## Table of mean nearest-neighbour distance and density for crystals of two elements

The table below lists the mean nearest-neighbour distance and density of 11 crystals of two elements, calculated with SevenNet-0+D3(BJ) in SevenNet. The calculations do not produce the mean atomic mass, which is determined by the formula of each crystal.

| crystal | structure | mean nearest-neighbour distance (Å) | mean atomic mass (u) | density (g/cm³) |
|---|---|---|---|---|
| CuI | R3m | 2.580 | 95 | 6.0 |
| ZrI4 | P2/c | 2.800 | 120 | 5.2 |
| SnO2 | P3_121 | 1.972 | 50 | 5.3 |
| PbO | Pmn2_1 | 2.256 | 112 | 10.1 |
| HgS | P6_3mc | 2.566 | 116 | 7.4 |
| AlN | zinc blende | 1.892 | 20 | 3.3 |
| SnO | Pmn2_1 | 2.146 | 67 | 6.4 |
| SiO2 | C2/c | 1.623 | 20 | 2.6 |
| AgI | P4/nmm | 2.873 | 117 | 6.6 |
| SiSe2 | Ibam | 2.296 | 62 | 3.9 |
| ZnI2 | P4_2/nmc | 2.633 | 106 | 5.0 |

There is a broad tendency for a higher mean atomic mass to go with a higher density. Compare ZrI4 with PbO: the former has the higher mean atomic mass, at 120 u against 112 u, but its density of 5.2 g/cm³ is lower than the 10.1 g/cm³ of PbO. Since the atoms of ZrI4 take up more room (38.35 Å³ per atom against 18.32 Å³ for PbO), ZrI4 ends up less dense than PbO, even with heavier atoms. The highest density in the table belongs to PbO, at 10.1 g/cm³, and the lowest to SiO2, at 2.6 g/cm³.